Below are the distance to the site's neighbours and change in volume per atom for 8 point defects in crystals that contain tin, calculated with PET-OMAD-S as implemented in UPET.

| crystal | crystal structure | defect | mean distance to neighbours (Å) | change in volume (%) |
|---|---|---|---|---|
| Ge7SnC4 | Cm | 12.5% Ga | 2.3382 | 5.4 |
| GeSnPb2 | R3m | 14.3% Sb | 2.9742 | 1.9 |
| SnSe | rock salt | 25% Bi | 2.9907 | 1.8 |
| Si2Ge2SnC | Cm | 16.7% Bi | 2.3494 | 1.0 |
| GeSn | zinc blende | 6.25% In | 2.6200 | -0.1 |
| ZrSn3Te8 | R-3m | 6.25% As | 2.7512 | -1.8 |
| SnPbSeS | R3m | 14.3% Li | 2.8449 | -2.2 |
| Cu3Ag3Sn2 | Pm | 16.7% Ni | 2.7984 | -3.4 |

Of all the entries, SnSe with 25% Bi shows the largest distance to the site's neighbours (2.9907 Å) and Ge7SnC4 with 12.5% Ga the smallest (2.3382 Å). In this table the change in volume per atom and the distance to the site's neighbours show no clear relation to each other. The mean distance to the site's neighbours is 2.5705 Å over the 4 crystals that contain germanium and 2.8463 Å over the others.